**The shear modulus, bulk modulus and lattice parameter a of crystals of space group P-43m that contain selenium**

The shear modulus, bulk modulus and lattice parameter a of 8 crystals of space group P-43m that contain selenium were calculated with PET-OMAD-S by means of UPET 0.3.1. The values are reported in the table below.

```
crystal,shear modulus (GPa),bulk modulus (GPa),a (Å)
TaCu3Se4,21.48,36,5.5936
Cd4TeSe3,14.20,48,6.1870
Cd3HgSe4,14.87,51,6.0946
ZnHg3Se4,17.07,54,6.0020
Hg4SeS3,13.83,55,5.9382
MgZn3Se4,23.49,57,5.7115
Cd4SeS3,15.52,58,5.8902
Zn4SeS3,32.14,72,5.4260
```

In general, a higher shear modulus is accompanied by a smaller lattice parameter a, although the relation is not strict. The tendency does not hold for Cd3HgSe4 and Hg4SeS3. Here Cd3HgSe4 has the higher shear modulus (14.87 GPa, against 13.83 GPa for Hg4SeS3), but its lattice parameter a, 6.0946 Å, is larger than the 5.9382 Å found for Hg4SeS3. Of all entries, the lattice parameter a of Cd4TeSe3 is the largest, with 6.1870 Å. The lattice parameter a of Zn4SeS3 is the smallest, with 5.4260 Å.